Crystals of two elements: bulk modulus, volume per atom and transverse speed of sound

Below are the bulk modulus, volume per atom and transverse speed of sound of 15 crystals of two elements, each obtained from an RPBE calculation in GPAW.

| crystal | bulk modulus (GPa) | volume per atom (Å³) | transverse speed of sound (km/s) |
|---|---|---|---|
| GeO2 (rutile) | 193.18 | 9.99 | 4.6 |
| ScN (rock salt) | 190.84 | 11.68 | 6.0 |
| HfRu (CsCl type) | 186.46 | 17.44 | 2.7 |
| HfPt (CsCl type) | 168.99 | 18.88 | 1.4 |
| InN (rock salt) | 148.76 | 13.25 | 3.3 |
| NiSi2 (fluorite) | 137.98 | 13.76 | 3.1 |
| ScRu (CsCl type) | 132.10 | 16.96 | 2.7 |
| ScPt (CsCl type) | 128.28 | 18.41 | 1.9 |
| SiGe (P-6m2) | 70.02 | 22.55 | 3.8 |
| LaP (rock salt) | 68.24 | 28.40 | 2.9 |
| InAs (rock salt) | 56.54 | 24.33 | 2.0 |
| Si3As4 (P-43m) | 52.62 | 22.76 | 3.0 |
| SiSn (zinc blende) | 51.85 | 28.59 | 2.9 |
| LaBi (rock salt) | 43.92 | 38.04 | 1.8 |
| Ge3As4 (P-43m) | 42.59 | 24.89 | 2.3 |

A higher bulk modulus mostly goes with a smaller volume per atom in this table. Compare HfPt and ScRu: bulk modulus 168.99 GPa against 132.10 GPa, volume per atom 18.88 Å³ against 16.96 Å³. Despite the higher bulk modulus, HfPt has the larger volume per atom. Likewise, HfRu has a higher bulk modulus than InN (186.46 GPa, 148.76 GPa), and still its volume per atom of 17.44 Å³ is larger than the 13.25 Å³ found for InN. GeO2 has the highest bulk modulus in the table (193.18 GPa), and Ge3As4 has the lowest bulk modulus (42.59 GPa). The 3 crystals that contain arsenic have a mean bulk modulus of 50.58 GPa, the others one of 126.72 GPa.